### Calculated substitution energy and maximum gap near the Fermi level for point defects in crystals that contain tin

Below are calculated values of the substitution energy and maximum gap near the Fermi level for 17 point defects in crystals that contain tin, obtained with r2SCAN+rVV10 in the unnamed plane-wave code.

```
crystal	crystal structure	defect	substitution energy (eV)	max. gap near the Fermi level (eV)
Ca2SnO4	Pbam	V-doped, cell of 28 atoms	-2.0	1.508
SnSb2Te2Se2	R3m	Li-doped, cell of 28 atoms	-1.1	0.239
SnS	Pnma	Be-doped, cell of 32 atoms	-0.4	1.041
SnSb2Te4	R-3m	Se-doped, cell of 28 atoms	-0.1	0.413
GeSnSeS	Pm	Ga-doped, cell of 32 atoms	0.2	0.607
Sn2SeS	Pmn2_1	Cl-doped, cell of 32 atoms	0.2	0.625
Si9Sn	R3m	Sb-doped, cell of 40 atoms	0.4	0.372
Ge4SnTe4Se	R3m	I-doped, cell of 30 atoms	0.5	0.457
Ge2Sn4Te3Se3	Pm	Sb-doped, cell of 24 atoms	0.6	0.238
Zn2GeSnAs4	I-4	Pb-doped, cell of 40 atoms	0.7	0.425
Cu2ZnSnS4	I-42m	Ru-doped, cell of 32 atoms	1.2	0.336
Zr2AuIrSn2	R3m	Ru-doped, cell of 24 atoms	1.5	1.312
SnPb5Te4S2	Pm	Sb-doped, cell of 24 atoms	1.6	0.388
SnSe2	CdI2 type	Be-doped, cell of 27 atoms	2.2	0.466
SnS2	CdI2 type	Se-doped, cell of 27 atoms	2.6	1.711
Ba2SnO4	I4/mmm	Pb-doped, cell of 35 atoms	2.9	2.855
TiSnSe2S2	P3m1	Sb-doped, cell of 24 atoms	3.5	0.324
```

At one end of the range sits Sb-doped TiSnSe2S2, whose substitution energy is 3.5 eV, and at the other end sits V-doped Ca2SnO4, with −2.0 eV. We see no clear connection between the substitution energy and the maximum gap near the Fermi level among these crystals.

Defect energies are given for neutral defects, with the pure elements as the source and sink of atoms.